## Results for point defects in crystals that contain oxygen: maximum atomic spin moment and maximum gap near the Fermi level

The values below were calculated, not measured. They cover maximum atomic spin moment and maximum gap near the Fermi level for 11 point defects in crystals that contain oxygen and were obtained with r2SCAN in GPAW 26.7.0.

| crystal | crystal structure | defect | max. spin moment of an atom (μB) | max. gap near the Fermi level (eV) |
|---|---|---|---|---|
| SiGeO4 | Pnc2 | Si vacancy, cell of 23 atoms | 0.449 | 3.21 |
| GeSn3O8 | Pmmm | P-doped, cell of 24 atoms | 0.305 | 0.29 |
| ZnN2O6 | Pa-3 | Si-doped, cell of 36 atoms | 0.116 | 3.41 |
| In2O3 | Ia-3 | In vacancy (site 1 of 2), cell of 39 atoms | 0.230 | 1.50 |
| TiZn2O4 | P4_322 | H interstitial, cell of 29 atoms | 0.425 | 2.41 |
| ScZnInO4 | R3m | In vacancy, cell of 27 atoms | 0.391 | 2.07 |
| MgZnO2 | P-6m2 | 12.5% N | 0.195 | 0.77 |
| Ca3WO6 | P2_1/c | 8.33% Cl | 0.647 | 2.93 |
| SrCaTi2O6 | I-42m | Ti vacancy, cell of 39 atoms | 0.298 | 2.02 |
| GeNi2O4 | spinel | Al-doped, cell of 28 atoms | 1.649 | 1.83 |
| Al2SiO5 | P-1 | Mg-doped, cell of 32 atoms | 0.088 | 6.54 |

In maximum atomic spin moment, the table spanned 0.088 μB (Mg-doped Al2SiO5) to 1.649 μB (Al-doped GeNi2O4). Across these crystals, the maximum atomic spin moment showed no clear dependence on the maximum gap near the Fermi level. Averaged over the 3 crystals that contain germanium, the maximum atomic spin moment was 0.801 μB. For the rest it was 0.299 μB.